# Table of mean nearest-neighbour distance and surface energy for films with (001) faces that contain tin

The table lists the mean nearest-neighbour distance and surface energy of 11 films with (001) faces that contain tin, all calculated with MACE-MPA-0 in MACE 0.3.16.

| crystal | crystal structure | film | mean nearest-neighbour distance (Å) | surface energy (J/m²) |
|---|---|---|---|---|
| Ni2CuSn(001) | Cmcm | 6.5 Å | 2.5603 | 1.161 |
| HfSnO4(001) | P2/c | 5.3 Å | 2.0563 | 1.189 |
| Ni3CuSn2(001) | Immm | 19.1 Å | 2.5540 | 0.826 |
| AuSn4(001) | Ccce | 13.1 Å | 2.8370 | 0.385 |
| Ag3Sn(001) | Pmmn | 5.3 Å | 2.9295 | 0.530 |
| SrSnO3(001) | Pnma | 11.4 Å | 2.1472 | 1.112 |
| BaSn(001) | Cmcm | 18.9 Å | 3.2969 | 0.465 |
| CuAuSn(001) | I4/mmm | 13.0 Å | 2.7558 | 0.504 |
| Ni3Cu2Sn2(001) | C2/m | 4.8 Å | 2.4074 | 1.009 |
| Ni3Au2Sn2(001) | C2/m | 15.1 Å | 2.5560 | 0.959 |
| Ni2AuSn(001) | Cmcm | 6.4 Å | 2.6145 | 1.031 |

Crystals with a larger mean nearest-neighbour distance mostly had a lower surface energy. One counterexample was Ni2CuSn(001), whose mean nearest-neighbour distance of 2.5603 Å was larger than that of Ni3Cu2Sn2(001), at 2.4074 Å. Its surface energy, 1.161 J/m², was nevertheless higher than the 1.009 J/m² found for Ni3Cu2Sn2(001). The largest mean nearest-neighbour distance in the table, 3.2969 Å, was found for BaSn(001). The smallest, 2.0563 Å, was found for HfSnO4(001). A pair with nearly equal mean nearest-neighbour distance was Ni2CuSn(001), at 2.5603 Å, and Ni3CuSn2(001), at 2.5540 Å. The surface energy was 1.161 J/m² for the first and 0.826 J/m² for the second.